This table gives calculated minimum optical phonon frequency, volume per atom and formation energy for 7 crystals that contain tin. The calculations used SevenNet-l3i5 and were run in SevenNet 0.13.0.

| crystal | min. optical phonon at Γ (cm⁻¹) | volume per atom (Å³) | formation energy (eV/atom) |
|---|---|---|---|
| ZnSn3O4 (Pm-3m) | -350.8 | 15.204 | -0.8335 |
| LaSn2PbO6 (R32) | -96.1 | 14.622 | -1.8511 |
| Si3SnO8 (P3m1) | -190.2 | 19.770 | -2.3344 |
| Si3GeSn2 (P3m1) | 48.9 | 25.410 | 0.1334 |
| ZrSn2Pb3O9 (Amm2) | -47.6 | 14.678 | -1.7346 |
| In3Ag2AuSn2 (Pm) | 30.4 | 24.651 | -0.0494 |
| Si4GeSnN8 (P1) | 127.6 | 11.021 | -0.5769 |

The highest formation energy belongs to Si3GeSn2 (0.1334 eV/atom), the lowest formation energy to Si3SnO8 (-2.3344 eV/atom). On the whole, the minimum optical phonon frequency and the formation energy rise together, though not in every case. LaSn2PbO6 and ZnSn3O4 run the other way. The minimum optical phonon frequency of LaSn2PbO6, at -96.1 cm⁻¹, is higher than the -350.8 cm⁻¹ of ZnSn3O4, yet the formation energy of LaSn2PbO6 is lower, at -1.8511 eV/atom against -0.8335 eV/atom. The 4 crystals that contain oxygen have a mean formation energy of -1.6884 eV/atom, the rest one of -0.1643 eV/atom.

The table lists imaginary frequencies as negative numbers. A structure with one of them is not stable in this form.